Below you'll find mean nearest-neighbour distance and formation energy of 12 crystals that contain germanium, as calculated with MS-B86bl in VASP 6.6.1. Mean atomic mass in the table comes from the formula, not from the calculations.

| crystal | structure | mean nearest-neighbour distance (Å) | mean atomic mass (u) | formation energy (eV/atom) |
|---|---|---|---|---|
| Si3GeO8 | Pmmm | 1.791 | 24 | -2.25 |
| SiGe6O8 | F-43m | 1.834 | 39 | -1.35 |
| SiGe | P3m1 | 2.404 | 50 | 0.03 |
| FeSiGe | I4/mmm | 2.373 | 52 | -0.18 |
| TiGe | Cmcm | 2.572 | 60 | -0.65 |
| Zn2Ge | antifluorite | 2.592 | 68 | 0.09 |
| ZrNiGe | P6_3mc | 2.495 | 74 | -0.85 |
| YGe | Cmcm | 2.816 | 81 | -0.95 |
| HfNiGe | P6_3mc | 2.480 | 103 | -0.79 |
| TaNiGe | P6_3mc | 2.463 | 104 | -0.40 |
| HfGe | Cmcm | 2.645 | 126 | -0.69 |
| TaGe | Cmcm | 2.593 | 127 | -0.10 |

For Si3GeO8 the mean nearest-neighbour distance is 1.791 Å, the smallest in the set, whereas YGe reaches 2.816 Å, the largest. By and large, the mean nearest-neighbour distance is larger for crystals whose mean atomic mass is higher. Compare TaNiGe with Zn2Ge: TaNiGe has the higher mean atomic mass, 104 u against 68 u, while its mean nearest-neighbour distance of 2.463 Å is smaller than the 2.592 Å of Zn2Ge.